# The electron affinity, band gap and ionisation energy of films that contain oxygen compared

In the table that follows, each of 10 films that contain oxygen is listed with its electron affinity, band gap and ionisation energy, as calculated in VASP 6.6.1 with r2SCAN. The calculations were done on structures relaxed beforehand with a separate method, PBEsol.

```
crystal          crystal structure                    film  electron affinity (eV)  band gap (eV)  ionisation energy (eV)
BeO(10-10)                wurtzite                  18.7 Å                    0.92            6.5                    7.43
ZrO2(010)                     Pnma                   4.0 Å                    2.37            5.3                    7.68
AlHO2(010)                    Pnma                   5.7 Å                    2.38            5.1                    7.53
HfO2(100)                 P4_2/nmc                   3.6 Å                    1.99            4.4                    6.37
NaHO(010)                   P2_1/m                   8.4 Å                    1.13            3.3                    4.44
TaAgO3(11-20)                 R-3c                   8.2 Å                    3.79            2.2                    5.95
SnO2(100)                 P4_2/mnm                   7.2 Å                    6.30            2.0                    8.34
Sc2TeSeO(11-20)                R3m                   3.7 Å                    4.07            1.8                    5.83
ZnCdO2(11-20)                    –  8 Å, Cd at the surface                    4.82            1.1                    5.92
CdO(110)               zinc blende                   5.4 Å                    4.63            1.0                    5.66
```

Of all the crystals in the table, BeO(10-10) has the largest band gap, 6.5 eV, and CdO(110) the smallest, 1.0 eV. If we order the crystals by band gap, the electron affinity mostly decreases along the list, so a larger band gap tends to come with a smaller electron affinity. One exception is ZrO2(010) compared with NaHO(010). Its band gap of 5.3 eV exceeds the 3.3 eV of NaHO(010), while its electron affinity of 2.37 eV is larger than the 1.13 eV of NaHO(010). We find another departure from the pattern in SnO2(100) and CdO(110). With 2.0 eV, the band gap of SnO2(100) is larger than the 1.0 eV of CdO(110), and yet the electron affinity of SnO2(100), 6.30 eV, is larger than that of CdO(110), 4.63 eV.